### Point defects in crystals that contain boron compared by distance to the site's neighbours, maximum gap near the Fermi level and change in volume per atom

I run PBE calculations in the unnamed code for 9 point defects in crystals that contain boron, and the table shows the resulting distance to the site's neighbours, maximum gap near the Fermi level and change in volume per atom.

```
crystal    crystal structure                      defect  mean distance to neighbours (Å)  max. gap near the Fermi level (eV)  change in volume (%)
BN                  wurtzite   C-doped, cell of 72 atoms                           1.5828                                4.84                   0.4
AlGa2B2N5               Imm2   C-doped, cell of 50 atoms                           1.6183                                2.16                   0.6
GaBO3                   R-3c  Cd-doped, cell of 40 atoms                           2.0484                                2.53                   4.9
BAs              zinc blende  Ge-doped, cell of 54 atoms                           2.3373                                1.07                   2.2
AlGaBAs3                P3m1  Si-doped, cell of 54 atoms                           2.3777                                0.28                  -0.2
AlB2P3                Cmc2_1  Ge-doped, cell of 72 atoms                           2.3849                                0.84                  -0.1
AlBP2                   P3m1  Sc-doped, cell of 36 atoms                           2.4252                                0.42                   0.7
AlBAs2                 P-4m2                    12.5% Si                           2.4373                                0.55                   2.8
B2Te5                   I4/m  Si-doped, cell of 28 atoms                           2.5616                                0.66                   1.4
```

I see a tendency for the distance to the site's neighbours to be smaller in crystals whose maximum gap near the Fermi level is larger. Si-doped B2Te5 and Si-doped AlGaBAs3 go against this: Si-doped B2Te5 has the larger maximum gap near the Fermi level (0.66 eV against 0.28 eV), yet its distance to the site's neighbours is larger, 2.5616 Å against 2.3777 Å. C-doped BN has the smallest distance to the site's neighbours, 1.5828 Å, and Si-doped B2Te5 the largest, 2.5616 Å.